Calculated shear modulus, bulk modulus and volume per atom for 8 crystals that contain gallium (r2SCAN+SOC, the unnamed code).

```
crystal    structure  shear modulus (GPa)  bulk modulus (GPa)  volume per atom (Å³)
Ga3In2Sb5         C2                 28.4                47.8                 31.26
Ga4SbAsP2        R3m                 45.6                71.3                 22.91
GaInBiAs         R3m                 23.9                46.9                 30.28
GaIn3N4           Pm                 65.7               150.5                 14.45
Ga7Sb3As4         R3                 41.2                63.1                 25.19
Ga7Sb3P4          R3                 46.2                70.1                 23.54
Ga4PN3         P-43m                 89.0               153.1                 13.36
Ga3In2As5         C2                 38.7                65.7                 24.88
```

- Ga3In2Sb5 has the largest volume per atom, at 31.26 Å³. Ga4PN3 has the smallest, at 13.36 Å³.
- Most crystals with a higher bulk modulus have a smaller volume per atom, but the trend is not strict.
- Ga3In2Sb5 goes against this: its bulk modulus is higher than that of GaInBiAs (47.8 GPa against 46.9 GPa), yet its volume per atom of 31.26 Å³ is larger than the 30.28 Å³ of GaInBiAs.